The table below holds the defect formation energy and maximum shift of a host atom of 9 point defects in crystals that contain lead. All values were calculated with PET-OMat-S in UPET 0.3.1.

```
crystal,crystal structure,defect,defect formation energy (eV),max. shift of a host atom (Å)
Li2GePbS4,I-42m,"Li vacancy, cell of 31 atoms",3.0,0.271
PbS,I4/mmm,"S vacancy, +2.25% biaxial strain in the (001) plane, cell of 31 atoms",1.2,0.043
CaPb3,Cu3Au type,"Ca-on-Pb antisite, cell of 32 atoms",-1.0,0.163
Sn3Pb3Se5S,P3m1,"Sn-on-Se antisite (site 2 of 5), cell of 36 atoms",2.2,0.088
Pb2SeS,R-3m,"Se vacancy, cell of 27 atoms",2.2,0.219
ScTaPb2O6,Amm2,"Sc interstitial, cell of 31 atoms",0.7,2.591
Pb5Se2S3,R-3m,"S interstitial, cell of 31 atoms",1.2,1.019
PbTe,rock salt,"Cu interstitial, cell of 33 atoms",0.7,0.260
SnPb4TeSe4,R3m,"Te interstitial, cell of 31 atoms",1.9,1.097
```

The maximum shift of a host atom of the Sc interstitial in ScTaPb2O6, 2.591 Å, is the largest in the table, and that of the S vacancy in PbS, 0.043 Å, is the smallest. Across these crystals, the maximum shift of a host atom gives no clear indication of the defect formation energy.